### Films with (010) faces, band gap, mean nearest-neighbour distance and electron affinity

For 12 films with (010) faces I calculated the band gap, mean nearest-neighbour distance and electron affinity with PBE, using the unnamed code. The results are in the table below.

```
crystal          crystal structure                     film  band gap (eV)  mean nearest-neighbour distance (Å)  electron affinity (eV)
AlGaIn2Sb4(010)                 Cm                    4.5 Å          1.097                                2.698                     3.8
K2Au2GeSe4(010)                  –  10 Å, Se at the surface          1.451                                2.621                     3.6
Al6SbAs3P2(010)                 Cm                   12.1 Å          1.382                                2.415                     3.9
AlGa2P3(010)                  Imm2                   17.5 Å          1.137                                2.368                     4.3
Ca2PbO4(010)                  Pbam                   19.8 Å          1.527                                2.236                     3.6
Sc2InN3(010)                  Immm                    4.6 Å          1.470                                2.201                     2.6
YTaPb2O6(010)                 Amm2                    6.2 Å          3.308                                2.065                     2.2
HfSnO4(010)                   Cmmm                   13.8 Å          1.718                                2.036                     5.6
SnSiO4(010)                   Cmmm                    6.5 Å          1.576                                1.862                     5.9
TiZnO3(010)                 Pna2_1                    5.1 Å          2.959                                1.860                     3.5
TaAlN2O(010)                    Cc                    6.1 Å          1.264                                1.796                     3.7
SiO2(010)                   Pna2_1                   17.8 Å          3.790                                1.610                     4.3
```

Where the mean nearest-neighbour distance is larger, the band gap is usually smaller. One case against the trend: for Ca2PbO4(010) the mean nearest-neighbour distance is 2.236 Å and the band gap is 1.527 eV, for TaAlN2O(010) the mean nearest-neighbour distance is 1.796 Å and the band gap is 1.264 eV. The larger mean nearest-neighbour distance here comes with the larger band gap.